### Crystals that contain oxygen: density, formation energy, elastic constant C44 and mean nearest-neighbour distance

Calculations with r2SCAN+D3(BJ) in the unnamed code give the density, formation energy, elastic constant C44 and mean nearest-neighbour distance for the 8 crystals that contain oxygen in the table below.

```
crystal            density (g/cm³)  formation energy (eV/atom)  C44 (GPa)  mean nearest-neighbour distance (Å)
Sc2Zr2O7 (Fd-3m)               4.9                       -3.58       69.1                                 2.10
Sc2ZnO4 (spinel)               4.4                       -3.22       95.9                                 2.04
Ba2TiSiO6 (Fm-3m)              6.4                       -3.19      175.2                                 2.05
Mg2HfSiO6 (R3)                 5.9                       -3.19       94.2                                 1.87
LiWO3 (R-3c)                   7.7                       -2.30      126.7                                 1.96
YBiS2O (P4/nmm)                5.9                       -2.01       13.3                                 2.46
SeCO (R3m)                     2.6                       -0.37        2.8                                 1.34
TeCO (R3m)                     3.1                       -0.15        3.0                                 1.41
```

In most of the table, the density grows with the elastic constant C44, so that a higher elastic constant C44 tends to come with a higher density. Sc2ZnO4 and YBiS2O go against the tendency. Although the elastic constant C44 of Sc2ZnO4 is higher (95.9 GPa versus 13.3 GPa), its density is lower than that of YBiS2O (4.4 g/cm³ versus 5.9 g/cm³). Of all the crystals in the table, Ba2TiSiO6 has the highest elastic constant C44, 175.2 GPa, and SeCO the lowest, 2.8 GPa.